The table holds 6 crystals of space group Pmmn. It lists their minimum direct gaps. VASP was used to compute these with revTPSS. Before these calculations, the structures had been relaxed with r2SCAN. The mean atomic mass does not come from the calculations. The formula fixes it.

```
crystal	minimum direct gap (eV)	mean atomic mass (u)
ZrHfO4	4.364	56
ZrTiO4	2.388	34
V2O5	2.107	26
MgSnO2	1.814	44
ZrGeO4	1.319	38
ZnSnO2	1.080	54
```

In this table, the mean atomic mass and the minimum direct gap show no clear relation. The minimum direct gap ranges from 1.080 eV to 4.364 eV. The low end is ZnSnO2. The high end is ZrHfO4. 3 crystals contain zirconium. Their mean minimum direct gap is 2.690 eV. The mean for the others is 1.667 eV.